### Calculated minimum direct gap, effective electron mass and effective hole mass for a set of crystals of four elements

Listed below are 15 crystals of four elements together with their minimum direct gap, effective electron mass and effective hole mass. These quantities were computed with MS2, and the calculations were run in GPAW 26.7.0. The atomic positions and cell shapes were taken from earlier relaxations carried out with PBE. The mean atomic mass requires no calculation of the crystal, since it is fixed by the chemical formula.

| crystal | mean atomic mass (u) | minimum direct gap (eV) | electron mass (mₑ) | hole mass (mₑ) |
|---|---|---|---|---|
| AlB2SbP2 (P3m1) | 39 | 1.39 | 0.36 | 0.31 |
| MgZnCdS3 (P3m1) | 50 | 2.05 | 0.21 | 0.51 |
| Ba2TiPbO6 (Amm2) | 63 | 1.41 | 0.68 | 0.59 |
| Mg5HgTe4Se2 (P3m1) | 83 | 0.97 | 0.14 | 0.28 |
| Mg3Zn2CdSe6 (P3m1) | 66 | 1.61 | 0.15 | 0.51 |
| Mg3Zn2CdS6 (P3m1) | 42 | 2.30 | 0.22 | 0.67 |
| Al3InAs2P2 (Pm) | 51 | 1.41 | 0.34 | 0.26 |
| MgZnCdTe3 (P3m1) | 97 | 1.25 | 0.12 | 0.27 |
| Mg3Zn2CdTe6 (P3m1) | 90 | 1.35 | 0.13 | 0.38 |
| ScAl2GaN4 (Cm) | 28 | 3.31 | 0.27 | 1.91 |
| MgZnCdSe3 (P3m1) | 73 | 1.41 | 0.14 | 0.35 |
| GaCuAsCl (I2_12_12_1) | 61 | 0.46 | 0.10 | 0.91 |
| MgCdSn2O6 (R3) | 47 | 1.92 | 0.22 | 2.23 |
| ZrTi2SnO8 (Imm2) | 36 | 2.22 | 0.78 | 2.01 |
| AlGa2BAs4 (Pm) | 60 | 1.01 | 0.21 | 0.17 |

Crystals with a larger effective electron mass generally have a lower mean atomic mass, although the relation is not strict. A counterexample is provided by Ba2TiPbO6 and Mg3Zn2CdS6. With an effective electron mass of 0.68 mₑ, Ba2TiPbO6 exceeds the 0.22 mₑ of Mg3Zn2CdS6 in this respect, yet its mean atomic mass is higher: 63 u, as opposed to 42 u for Mg3Zn2CdS6. Another exception concerns Mg5HgTe4Se2, whose effective electron mass of 0.14 mₑ is larger than the 0.10 mₑ of GaCuAsCl, while its mean atomic mass of 83 u is nonetheless higher than the 61 u of GaCuAsCl. The series Mg3Zn2CdS6 0.22 mₑ, Mg3Zn2CdSe6 0.15 mₑ, Mg3Zn2CdTe6 0.13 mₑ, in which one element is exchanged for heavier members of its group, shows an effective electron mass that decreases at each step.